# Sheets that contain sulfur: layer spacing, band gap, electron affinity and ionisation energy

This table gives calculated values of the layer spacing, band gap, electron affinity and ionisation energy for 9 sheets that contain sulfur, with every calculation done in the unnamed code at the rVV10 level.

<table>
<tr><th>crystal</th><th>form</th><th>layer spacing (Å)</th><th>band gap (eV)</th><th>electron affinity (eV)</th><th>ionisation energy (eV)</th></tr>
<tr><td>GeS</td><td>3 layers</td><td>5.38</td><td>1.51</td><td>3.611</td><td>5.12</td></tr>
<tr><td>ZrSnS4</td><td>2 layers</td><td>5.86</td><td>0.19</td><td>6.550</td><td>6.74</td></tr>
<tr><td>As2Te2S</td><td>turned 180°, Te over S</td><td>9.79</td><td>0.70</td><td>4.355</td><td>5.05</td></tr>
<tr><td>SbS2</td><td>4 layers</td><td>5.23</td><td>0.95</td><td>4.006</td><td>4.96</td></tr>
<tr><td>PdS2</td><td>2 layers</td><td>3.80</td><td>0.64</td><td>4.719</td><td>5.36</td></tr>
<tr><td>V2Pd3S8</td><td>2 layers</td><td>6.61</td><td>1.26</td><td>5.436</td><td>6.70</td></tr>
<tr><td>Zr2Hf3SeS9</td><td>2 layers</td><td>5.91</td><td>0.98</td><td>5.352</td><td>6.33</td></tr>
<tr><td>Sn3Se3S</td><td>2 layers</td><td>8.88</td><td>0.24</td><td>4.782</td><td>5.02</td></tr>
<tr><td>GaS</td><td>2 layers</td><td>7.75</td><td>1.60</td><td>4.423</td><td>6.03</td></tr>
</table>

At 6.74 eV, the ionisation energy of ZrSnS4 is the highest in the table, whereas SbS2 has the lowest ionisation energy, with 4.96 eV. The ionisation energy and the electron affinity appear to be linked, since a higher ionisation energy generally comes with a larger electron affinity in this set. An example that breaks the trend is GeS, whose ionisation energy of 5.12 eV is higher than the 5.02 eV of Sn3Se3S, but whose electron affinity of 3.611 eV is smaller than the 4.782 eV of Sn3Se3S.